Below are 11 crystals of space group I4/mmm with their mean nearest-neighbour distance and density, each calculated in VASP using PBE+D3(BJ).

```
crystal        mean nearest-neighbour distance (Å)  density (g/cm³)
TiN                                          2.053             4.63
Sr2CaCu2Sb2O8                                2.121             5.59
Sr2MgCu2Bi2O8                                2.143             6.98
RbCuO                                        2.173             4.20
Sr3Fe2Br2O5                                  2.306             5.18
Sn2CS2                                       2.372             5.83
SnBr4                                        2.601             4.57
Rb2CdCl4                                     2.783             3.20
Na2La2SbCl5                                  2.873             3.11
K2NaCl3                                      2.926             2.06
Rb2CdI4                                      3.140             4.17
```

Crystals with a larger mean nearest-neighbour distance tend to have a lower density. Compare Sn2CS2 with TiN: the mean nearest-neighbour distance of Sn2CS2 is larger at 2.372 Å (against 2.053 Å), but its density of 5.83 g/cm³ is higher than the 4.63 g/cm³ of TiN.